### Calculated elastic constant C13, Debye temperature and band gap of crystals of four elements

Below you will find 11 crystals of four elements, together with their elastic constant C13, Debye temperature and band gap. These numbers were calculated using VASP 6.6.1 and PBEsol. Only the mean atomic mass column was not calculated in this way: it is taken from the formula.

```
crystal      structure  C13 (GPa)  elastic Debye temperature (K)  band gap (eV)  mean atomic mass (u)
ScZn2Al3O8        R-3m        108                          699.9          3.546                 27.48
BaTaNO2         P4/mmm         99                          534.4          0.212                 72.86
Sc2Al3InN6       P-3m1         94                          833.2          1.123                 30.81
TiPbSeO2          P4mm         74                          292.6          0.925                 73.21
GeSb2Te2Se2       R-3m         48                          249.8          0.000                104.18
Mg3Zn2CdS6        P3m1         44                          305.0          1.903                 42.37
In2CuAsTe2       I-4m2         43                          209.6          0.000                103.88
AlIn2SbAs2       I-4m2         43                          245.3          0.000                 88.04
Ga2InSb2As       I-4m2         39                          239.8          0.000                 95.45
Mg2Cd2TeS3         R3m         36                          227.9          0.268                 62.15
BaCaLi2Sb2       P-3m1         19                          279.9          0.224                 72.47
```

The Debye temperature and the elastic constant C13 tend to rise together in this table, although not without exception. Not every pair follows this. The elastic constant C13 of BaCaLi2Sb2 (19 GPa) is lower than that of In2CuAsTe2 (43 GPa), even though BaCaLi2Sb2 has a higher Debye temperature, 279.9 K against 209.6 K. Of the crystals in the table, ScZn2Al3O8 has the highest elastic constant C13, at 108 GPa, and BaCaLi2Sb2 has the lowest, at 19 GPa. Keep in mind that PBEsol tends to give band gaps smaller than those measured. It is worth remembering that not all of these crystals need to be makeable, and calculations of this kind cannot tell us which are. Some exist only on paper.